Density, volume per atom and minimum direct gap: crystals of three elements

We calculated the density, volume per atom and minimum direct gap of 13 crystals of three elements with MS-PBEl, using VASP 6.6.1. The table collects the results. Unlike the other columns, the mean atomic mass is taken from the formula alone.

```
crystal   structure  mean atomic mass (u)  density (g/cm³)  volume per atom (Å³)  minimum direct gap (eV)
ZnCd3Te4      P-43m                   114            5.614                33.758                    0.952
Cd2TeSe       P-4m2                   108            5.522                32.429                    0.737
MgZn4Te5      I-4m2                    92            5.108                30.032                    1.573
YAuO2      P6_3/mmc                    79            7.867                16.774                    2.801
MgSnSe3         R-3                    76            5.033                25.069                    0.611
Al4Sb3As       Amm2                    69            4.019                28.309                    0.861
Mg2TeSe       P-4m2                    64            3.459                30.628                    2.552
MgSiSe3         R-3                    58            4.473                21.481                    1.532
ScInS2         R-3m                    56            3.994                23.274                    1.677
GaB2As3        Imm2                    53            5.301                16.504                    1.075
YCuO2      P6_3/mmc                    46            4.891                15.655                    2.893
KScS2          R-3m                    37            2.579                23.851                    2.979
ZrTiO4        I-4m2                    34            4.285                13.115                    2.885
```

Crystals with a higher mean atomic mass mostly have a larger volume per atom too. YAuO2 and Mg2TeSe go against this. YAuO2 has the higher mean atomic mass, 79 u to 64 u, while its volume per atom of 16.774 Å³ is smaller than the 30.628 Å³ of Mg2TeSe. The volume per atom ranges from 13.115 Å³ for ZrTiO4 up to 33.758 Å³ for ZnCd3Te4.